Computed band gap, density, volume per atom and effective hole mass across crystals of four elements

Using SIESTA 5.4.2 with optB88-vdW, we obtained the band gap, density, volume per atom and effective hole mass of 8 crystals of four elements, listed below.

| crystal | structure | band gap (eV) | density (g/cm³) | volume per atom (Å³) | hole mass (mₑ) |
|---|---|---|---|---|---|
| CsGeI2Br | Pmm2 | 0.731 | 4.56 | 39.3 | 0.103 |
| La2ZnP2Te | P-6m2 | 1.149 | 4.38 | 33.7 | 0.490 |
| Ga3InSeS3 | P3m1 | 0.809 | 4.21 | 24.6 | 0.271 |
| LiLu4AlS8 | F-43m | 1.078 | 5.15 | 22.8 | 0.554 |
| Ca2H2BrCl | P4mm | 4.096 | 3.05 | 17.9 | 0.853 |
| Ba2TiPbO6 | Fm-3m | 0.966 | 7.08 | 14.7 | 1.274 |
| NaLiAl2O4 | C222_1 | 4.098 | 2.59 | 11.9 | 2.696 |
| Ga3InB2N6 | P3m1 | 0.953 | 5.61 | 10.6 | 0.648 |

Among these crystals, NaLiAl2O4 has the largest effective hole mass (2.696 mₑ) and CsGeI2Br the smallest (0.103 mₑ). As a general tendency, the volume per atom is smaller in crystals whose effective hole mass is larger. Ba2TiPbO6 and Ga3InB2N6 go against this trend: Ba2TiPbO6 has the larger effective hole mass of the two (1.274 mₑ against 0.648 mₑ), yet its volume per atom is larger (14.7 Å³ against 10.6 Å³).

The calculations say nothing about whether each of these crystals can be made, and a few are so far only on paper.